Volume per atom, formation energy and density for a set of crystals of four elements

Using PET-OMat-S+D3(BJ) as implemented in UPET, the volume per atom, formation energy and density of 12 crystals of four elements were calculated. The results are shown below. The mean atomic mass is included for comparison. It follows from the formula and was not calculated.

| crystal | volume per atom (Å³) | mean atomic mass (u) | formation energy (eV/atom) | density (g/cm³) |
|---|---|---|---|---|
| ZrTi2Zn3N6 (P31m) | 11.139 | 38.93 | −0.96 | 5.8 |
| YSc2GaN4 (I-4m2) | 11.816 | 38.07 | −1.47 | 5.4 |
| AlB5P3N3 (Amm2) | 12.544 | 18.00 | −0.13 | 2.4 |
| GaB3P2N2 (Imm2) | 13.963 | 24.01 | −0.06 | 2.9 |
| AlAuSeS (Pmm2) | 20.685 | 83.75 | −0.31 | 6.7 |
| Zn4TeSe2S (Pm) | 23.133 | 72.39 | −0.62 | 5.2 |
| MgGaSe2I (P2/m) | 27.081 | 75.77 | −0.62 | 4.6 |
| Bi6Te3SeS5 (Cm) | 28.352 | 125.06 | −0.33 | 7.3 |
| Li2Sc2Te3Se (R3m) | 29.710 | 70.70 | −1.00 | 4.0 |
| CsRbCa2I6 (P4/mmm) | 45.363 | 105.99 | −1.86 | 3.9 |
| CsRbSr2I6 (P4/mmm) | 51.469 | 115.50 | −1.88 | 3.7 |
| Cs2Cd3As2Se (P6/mmm) | 62.140 | 103.98 | 0.19 | 2.8 |

At 62.140 Å³, the volume per atom of Cs2Cd3As2Se is the largest listed here. The smallest value, 11.139 Å³, is that of ZrTi2Zn3N6. In general, the volume per atom tends to be larger where the mean atomic mass is higher, though not in every case. Not every pair follows the pattern. For AlAuSeS and Li2Sc2Te3Se, the mean atomic masses are 83.75 u and 70.70 u, so AlAuSeS has the higher mean atomic mass, yet the volumes per atom are 20.685 Å³ and 29.710 Å³, and the volume per atom of AlAuSeS is the smaller one. For the 3 crystals in the table that contain caesium, the mean volume per atom comes to 52.991 Å³. The remaining crystals have a mean of 19.825 Å³.